The table below lists the Poisson's ratio and shear modulus of 11 crystals of space group Pmm2 that contain oxygen, calculated with MACE-MPA-0+D3(BJ) in MACE 0.3.16. It should be kept in mind that such calculations do not show whether every one of these crystals can be made. Some are known only as hypothetical structures.

```
crystal       Poisson's ratio  shear modulus (GPa)
BaSrZrTiO6             0.2580                   78
KLaZr2O6               0.2916                   69
BaZr2PbO6              0.2944                   70
ZrHfSeO3               0.2955                   43
Ca2ScNbO6              0.3027                   48
SrZr2PbO6              0.3201                   56
MgSn5O6                0.3387                   19
Zn2Cd2GeSnO8           0.3449                   48
MgSn3O4                0.3556                   15
Zn2Cd2GePbO8           0.3612                   40
CaZn3O4                0.3909                   26
```

- The highest shear modulus in the table belongs to BaSrZrTiO6 (78 GPa), and the lowest to MgSn3O4 (15 GPa).
- On the whole, the Poisson's ratio runs against the shear modulus: where the shear modulus is higher, the Poisson's ratio is usually lower.
- One departure from the trend: SrZr2PbO6 has a higher shear modulus than ZrHfSeO3 (56 GPa versus 43 GPa), while its Poisson's ratio is higher (0.3201 versus 0.2955).